For 17 crystals that contain vanadium, the maximum atomic spin moments were calculated with r2SCAN, using VASP. The results are collected in the table that follows. The atomic positions and cell shapes come from a prior relaxation at the LDA level. Unlike the other columns, the mean atomic mass was not calculated but derived from each formula. Not every crystal in this list is known to be obtainable, and calculations of this sort cannot decide the question. A few exist only on paper.

| crystal | structure | max. spin moment of an atom (μB) | mean atomic mass (u) |
|---|---|---|---|
| TiVPb2S6 | Pmm2 | 1.1 | 70.6 |
| HfTaV2S8 | P2/m | 1.4 | 59.8 |
| VMn2AuO4 | Pmmm | 4.5 | 52.7 |
| BaVCdO4 | I4mm | 1.0 | 52.1 |
| HfV2WO8 | Cmmm | 1.6 | 49.4 |
| Hf2TiVO8 | Pmmm | 1.0 | 48.6 |
| VIrRu2O8 | Pm | 0.9 | 47.8 |
| VCu2BrN2 | P-6m2 | 0.8 | 47.7 |
| TaNbV2O8 | C2/m | 1.6 | 42.0 |
| BaCaVO4 | I4mm | 1.0 | 41.8 |
| HfTiVO6 | P3m1 | 1.1 | 41.5 |
| TiV2WO8 | Cmmm | 1.5 | 38.5 |
| V2CdCuO7 | C2 | 0.7 | 35.4 |
| NbVO4 | P-4m2 | 1.8 | 34.6 |
| VMnO4 | Cmcm | 3.4 | 28.3 |
| TiVO4 | I-4m2 | 1.0 | 27.1 |
| TiVO4 | P2_1/c | 1.0 | 27.1 |

The maximum atomic spin moment ranges from 0.7 μB for V2CdCuO7 to 4.5 μB for VMn2AuO4. Within this set, mean atomic mass and maximum atomic spin moment vary without an evident link. Similar mean atomic masses of 52.7 u and 52.1 u conceal a clear difference in maximum atomic spin moment between VMn2AuO4 and BaVCdO4: 4.5 μB compared with 1.0 μB.